The table gives calculated values for 6 nitrogen interstitials in crystals that contain oxygen. It shows the defect formation energy, maximum shift of a host atom and maximum atomic spin moment. We used PBEsol in VASP for all of them.

| crystal | crystal structure | defect | defect formation energy (eV) | max. shift of a host atom (Å) | max. spin moment of an atom (μB) |
|---|---|---|---|---|---|
| NbVO4 | P-42_1m | N interstitial, cell of 25 atoms | 3.112 | 1.04 | 1.54 |
| Na5NiSO2 | P4/mmm | N interstitial, cell of 37 atoms | 1.869 | 0.96 | 1.06 |
| VO2 | P4_2/mnm | N interstitial, cell of 25 atoms | 3.630 | 0.73 | 1.05 |
| HfVO4 | Cmmm | N interstitial, cell of 25 atoms | 2.756 | 0.70 | 0.98 |
| Hf2N2O | I4/mmm | N interstitial, cell of 26 atoms | 2.681 | 0.40 | 0.37 |
| Li3Cu2O4 | C2/m | N interstitial, cell of 28 atoms | 2.473 | 0.78 | 0.35 |

The maximum atomic spin moment is largest for the N interstitial in NbVO4, at 1.54 μB. It is smallest for the N interstitial in Li3Cu2O4, at 0.35 μB. The maximum atomic spin moment and the maximum shift of a host atom tend to rise together. A crystal with a larger maximum atomic spin moment usually has a larger maximum shift of a host atom too.

The trend does not hold for the N interstitial in HfVO4 and the N interstitial in Li3Cu2O4. The N interstitial in HfVO4 has a maximum atomic spin moment of 0.98 μB and the N interstitial in Li3Cu2O4 one of 0.35 μB. Still, the maximum shift of a host atom of the N interstitial in HfVO4 is smaller: 0.70 Å against 0.78 Å. The 3 crystals that contain vanadium have a mean maximum atomic spin moment of 1.19 μB. For the rest, the mean is 0.59 μB. Each defect is neutral. Its energy is for atoms taken from or given to the pure elements.